Band gaps across crystals of two elements

GPAW 26.7.0 calculations with PBE+D3(BJ) gave the band gaps of the 14 crystals of two elements set out in the table. The crystal structures had been relaxed beforehand with LDA. Unlike the other columns, the mean atomic mass is not a computed quantity but follows from the formula. With PBE+D3(BJ), calculated band gaps generally come out smaller than measured.

| crystal | structure | band gap (eV) | mean atomic mass (u) |
|---|---|---|---|
| ZnS | P6_3mc | 2.39 | 48.7 |
| GeSn | zinc blende | 0.00 | 95.7 |
| MgTe | P6_3/mmc | 0.65 | 76.0 |
| AlN | wurtzite | 4.36 | 20.5 |
| GeSn | I-4m2 | 0.00 | 95.7 |
| HgS | P6_3mc | 0.00 | 116.3 |
| Al5Cu2 | P-1 | 0.00 | 37.4 |
| MgS | P6_3mc | 3.63 | 28.2 |
| SiO2 | P4_12_12 | 6.19 | 20.0 |
| MgAl2 | P-3m1 | 0.00 | 26.1 |
| BeSe | zinc blende | 3.65 | 44.0 |
| GaSb | zinc blende | 0.31 | 95.7 |
| SrSi2 | I4_1/amd | 0.00 | 47.9 |
| SiO2 | C222_1 | 5.77 | 20.0 |

- Splitting the table, the 3 crystals that contain silicon average 3.99 eV in band gap, and the rest average 1.36 eV.
- Where the band gap is larger, the mean atomic mass is mostly lower, though not in every case.
- ZnS goes against this: its band gap is larger than that of MgAl2 (2.39 eV against 0.00 eV), yet its mean atomic mass is higher (48.7 u against 26.1 u).